Each row of the table is one of 13 films that contain yttrium, with its surface energy and mean nearest-neighbour distance as obtained from MACE-MPA-0 calculations in MACE 0.3.16.

```
crystal         crystal structure    film  surface energy (J/m²)  mean nearest-neighbour distance (Å)
Y2In(11-20)              P6_3/mmc   5.3 Å                   0.82                               3.2200
YTe(11-20)              NiAs type  10.6 Å                   0.67                               3.0426
YCu(110)                CsCl type   9.8 Å                   0.94                               2.8528
YZrPt2(010)                  Amm2   5.3 Å                   1.36                               2.7407
YTiGe(100)                 P4/nmm   4.0 Å                   1.30                               2.6947
YClO(100)                  P4/nmm   5.8 Å                   0.77                               2.3512
YZnPO(11-20)                 R-3m   9.6 Å                   0.93                               2.3008
LaYO3(11-20)                 P3m1   7.6 Å                   1.06                               2.2358
Y2Sc3N5(010)                 Immm   9.4 Å                   1.15                               2.2240
LuYO3(11-20)                 P3m1   3.6 Å                   1.26                               2.1099
Ba2YCu3O6(101)             P4/mmm   7.4 Å                   0.78                               2.0257
Y2TeO6(10-11)                 R-3   4.9 Å                   0.75                               1.9830
YAlO3(11-20)                 R-3c  10.6 Å                   1.18                               1.9505
```

At 3.2200 Å, the mean nearest-neighbour distance of Y2In(11-20) is the largest in this set, while YAlO3(11-20) has the smallest mean nearest-neighbour distance, 1.9505 Å. For these crystals, the mean nearest-neighbour distance does not follow the surface energy in any clear way.